### Band gap and effective hole mass of crystals of three elements

The following table gives the band gap and effective hole mass for 11 crystals of three elements. The values are results of TASK calculations run in GPAW 26.7.0. The geometries were not optimized with the present method. They had been relaxed with r2SCAN in advance. The mean atomic mass is obtained from the formula of each compound and is therefore not an outcome of the calculations.

| crystal | band gap (eV) | mean atomic mass (u) | hole mass (mₑ) |
|---|---|---|---|
| SnSiO4 (P2_1/c) | 3.90 | 35.13 | 1.3 |
| Ge3SnO8 (C2/m) | 2.79 | 38.72 | 1.2 |
| InAsS4 (I-4) | 2.73 | 53.00 | 1.0 |
| TiSiS4 (I4_1/amd) | 1.24 | 34.03 | 1.0 |
| CsMgSb (P4/nmm) | 2.34 | 92.99 | 0.6 |
| CaSiP2 (I-42d) | 2.17 | 32.53 | 0.5 |
| In2BN3 (P6_3mc) | 1.07 | 47.08 | 0.3 |
| AlSbAs2 (P3m1) | 0.33 | 74.65 | 0.3 |
| CsGeCl3 (cubic perovskite) | 1.36 | 62.38 | 0.1 |
| CsSnBr3 (cubic perovskite) | 1.30 | 98.27 | 0.1 |
| CsGeI3 (cubic perovskite) | 0.71 | 117.25 | 0.1 |

The data suggest that band gap and effective hole mass are linked, in the sense that a larger effective hole mass is mostly found together with a larger band gap. A counterexample is provided by CaSiP2 and TiSiS4. The former has the larger band gap, 2.17 eV as opposed to 1.24 eV, but the smaller effective hole mass, 0.5 mₑ as opposed to 1.0 mₑ.